## The transverse speed of sound, Poisson's ratio, longitudinal speed of sound and formation energy of crystals that contain oxygen from calculation

Using SevenNet 0.13.0, I obtained the transverse speed of sound, Poisson's ratio, longitudinal speed of sound and formation energy of 13 crystals that contain oxygen at the SevenNet-l3i5 level. These calculated values are listed in the table.

| crystal | transverse speed of sound (km/s) | Poisson's ratio | longitudinal speed of sound (km/s) | formation energy (eV/atom) |
|---|---|---|---|---|
| Si2P2O (Cmc2_1) | 3.34 | 0.140 | 5.17 | -0.758 |
| Sc6In2O (Fm-3m) | 2.68 | 0.300 | 5.00 | -0.997 |
| Ba3Sr3GaBiO2 (P-4m2) | 1.62 | 0.296 | 3.01 | -1.389 |
| CaZn3O4 (Amm2) | 2.25 | 0.396 | 5.44 | -1.731 |
| ScInCu2O4 (C2/m) | 2.61 | 0.366 | 5.69 | -1.754 |
| Ga2O3 (R-3c) | 3.66 | 0.319 | 7.09 | -1.819 |
| ScGaIn2O6 (R3) | 3.29 | 0.327 | 6.49 | -2.088 |
| Mg2SiSnO6 (Cc) | 3.33 | 0.230 | 5.62 | -2.310 |
| Sr5CdO6 (Pmmm) | 3.04 | 0.262 | 5.36 | -2.443 |
| Ce2CuO4 (I4/mmm) | 2.42 | 0.349 | 5.03 | -2.686 |
| Sr2TiGeO6 (Fm-3m) | 4.28 | 0.250 | 7.41 | -2.697 |
| ZrHfSiGeO8 (P2) | 3.58 | 0.328 | 7.08 | -2.801 |
| ZrHf2SnO8 (Cm) | 2.52 | 0.386 | 5.85 | -2.994 |

I find the highest longitudinal speed of sound for Sr2TiGeO6 (7.41 km/s) and the lowest longitudinal speed of sound for Ba3Sr3GaBiO2 (3.01 km/s). On the whole, the longitudinal speed of sound rises with the transverse speed of sound: where the transverse speed of sound is higher, the longitudinal speed of sound is mostly higher too. The trend breaks down for Si2P2O relative to ZrHf2SnO8. Its transverse speed of sound is higher, at 3.34 km/s against 2.52 km/s, but its longitudinal speed of sound is lower, at 5.17 km/s against 5.85 km/s. I also find the opposite behaviour for Sc6In2O and CaZn3O4, where the higher transverse speed of sound belongs to Sc6In2O (2.68 km/s, compared with 2.25 km/s for CaZn3O4) but the longitudinal speed of sound of Sc6In2O, 5.00 km/s, is lower than the 5.44 km/s obtained for CaZn3O4.